For each of the 9 single layers below, the band gap and ionisation energy were calculated with PBE, using GPAW. The geometries come from an earlier relaxation with LDA.

| crystal | band gap (eV) | ionisation energy (eV) |
|---|---|---|
| WS2 | 1.995 | 5.69 |
| Sn8TeSe4S3 | 0.705 | 4.02 |
| TaReS4 | 1.409 | 5.71 |
| Ge2SeS | 1.039 | 4.29 |
| Sn8Te3Se4S | 0.503 | 3.86 |
| SnSeS | 0.994 | 6.08 |
| ZnO | 0.944 | 4.58 |
| CdMoTeO6 | 3.152 | 7.77 |
| PtSnS4 | 1.245 | 6.04 |

- There is a broad tendency for the ionisation energy and the band gap to rise together, with some exceptions.
- The tendency does not hold for SnSeS and WS2. Although SnSeS has a higher ionisation energy (6.08 eV, against 5.69 eV for WS2), its band gap of 0.994 eV is smaller than the 1.995 eV of WS2.
- The 4 crystals that contain selenium have a mean band gap of 0.810 eV. For the remainder the mean is 1.749 eV.
- Of the crystals listed, CdMoTeO6 has the largest band gap (3.152 eV) and Sn8Te3Se4S the smallest (0.503 eV).